Table of band gaps for crystals that contain tungsten

I used GPAW with GLLB-SC to calculate the band gaps of 8 crystals that contain tungsten, and the table lists the results. I took the structures from an earlier relaxation with rVV10. Unlike the other columns, the mean atomic mass was not calculated but derived from the formula of each crystal.

```
crystal  structure  mean atomic mass (u)  band gap (eV)
WTe2      P6_3/mmc                   146           1.19
WTe2           R3m                   146           1.33
WMoTe4        Pmma                   132           1.19
WTeSe        P-3m1                   130           1.06
WSe2      P6_3/mmc                   114           1.53
WMoSe4       P-6m2                    99           1.40
WS2       P6_3/mmc                    83           1.54
WMoO6           Pm                    47           2.93
```

A larger band gap usually goes with a lower mean atomic mass in this table. WTe2 (R3m) does not fit this tendency: its band gap is larger than that of WTeSe (1.33 eV against 1.06 eV), yet its mean atomic mass is higher (146 u against 130 u). For WS2 1.54 eV, WSe2 1.53 eV, WTe2 (P6_3/mmc) 1.19 eV, which varies only one element down a group of the periodic table, the band gap falls from each member to the next.